Each row is one of 9 gold-doped crystals, with its change in volume per atom, maximum gap near the Fermi level and distance to the site's neighbours as calculated with r2SCAN in the unnamed code.

| crystal | crystal structure | defect | change in volume (%) | max. gap near the Fermi level (eV) | mean distance to neighbours (Å) |
|---|---|---|---|---|---|
| Si3N4 | P31c | Au-doped, cell of 28 atoms | 3.26 | 2.10 | 2.08 |
| MgSiO3 | R-3 | Au-doped, cell of 70 atoms | 1.74 | 3.77 | 2.25 |
| Rb2MnS2 | Ibam | Au-doped, cell of 30 atoms | 1.97 | 1.86 | 2.76 |
| Mg2ZnO3 | P2/m | Au-doped, cell of 48 atoms | 2.04 | 1.17 | 2.28 |
| AlCuHg2S4 | I-4 | Au-doped, cell of 40 atoms | -0.66 | 0.40 | 2.50 |
| HgZnTe2 | R3m | Au-doped, cell of 28 atoms | -0.04 | 0.29 | 2.74 |
| SiO2 | rutile | Au-doped, cell of 48 atoms | 3.64 | 3.53 | 1.99 |
| BiFeO3 | R3c | Au-doped, cell of 40 atoms | 2.05 | 1.23 | 2.17 |
| Cd2Si2As3P | C2 | Au-doped, cell of 32 atoms | -0.84 | 1.17 | 2.54 |

If we look down the distance to the site's neighbours column, Au-doped Rb2MnS2 has the largest distance to the site's neighbours, 2.76 Å, while Au-doped SiO2 has the smallest distance to the site's neighbours, 1.99 Å. Broadly, crystals with a larger distance to the site's neighbours have a smaller change in volume per atom, though not every pair follows this. Take Au-doped Rb2MnS2 and Au-doped AlCuHg2S4, though. The distance to the site's neighbours of Au-doped Rb2MnS2 is larger, 2.76 Å to 2.50 Å, but its change in volume per atom, at 1.97 %, is larger than the -0.66 % of Au-doped AlCuHg2S4. Averaging the distance to the site's neighbours over the 4 crystals that contain oxygen gives 2.17 Å. Over the others it gives 2.52 Å. A pair worth pointing out is Au-doped Rb2MnS2 and Au-doped HgZnTe2, whose distance to the site's neighbours is nearly equal at 2.76 Å and 2.74 Å while their change in volume per atom clearly isn't, at 1.97 % and -0.04 %.